## A computational survey of mean nearest-neighbour distance, minimum direct gap and effective electron mass in sheets that contain selenium

For 12 sheets that contain selenium, the mean nearest-neighbour distance, minimum direct gap and effective electron mass given below were computed with CP2K at the LDA level.

```
crystal              form  mean nearest-neighbour distance (Å)  minimum direct gap (eV)  electron mass (mₑ)
Al4TeSeS2    single layer                                 2.36                    1.392               0.415
Al2SeS           2 layers                                 2.36                    2.428               0.481
Ga4Se3S          2 layers                                 2.39                    1.638               0.166
Mo2SeS3      single layer                                 2.40                    1.779               0.530
AlSe             3 layers                                 2.44                    2.223               0.396
MoSe2            2 layers                                 2.51                    1.546               0.600
GaInSe2          4 layers                                 2.54                    0.605               0.135
GaSbSe3      single layer                                 2.65                    1.154               0.303
SnSe2        single layer                                 2.69                    1.127               0.291
BiPTe2Se     single layer                                 2.83                    0.908               0.089
SnSb2Te2Se2  single layer                                 2.90                    0.520               0.113
BiSbTe2Se        2 layers                                 2.96                    0.468               0.092
```

- Among the crystals considered, MoSe2 has the largest effective electron mass (0.600 mₑ), while BiPTe2Se has the smallest (0.089 mₑ).
- In general, the minimum direct gap is larger where the effective electron mass is larger, although the relation is not strict.
- A counterexample is given by MoSe2 and AlSe. With an effective electron mass of 0.600 mₑ, MoSe2 exceeds AlSe (0.396 mₑ) in this respect, but its minimum direct gap, 1.546 eV, is smaller than the 2.223 eV found for AlSe.
- Likewise, Al4TeSeS2 does not follow the trend when compared with Ga4Se3S: its effective electron mass is larger (0.415 mₑ against 0.166 mₑ), whereas its minimum direct gap, at 1.392 eV, is smaller than the 1.638 eV of Ga4Se3S.
- For the 4 entries that contain tellurium, the mean effective electron mass amounts to 0.177 mₑ, as against 0.363 mₑ for the rest.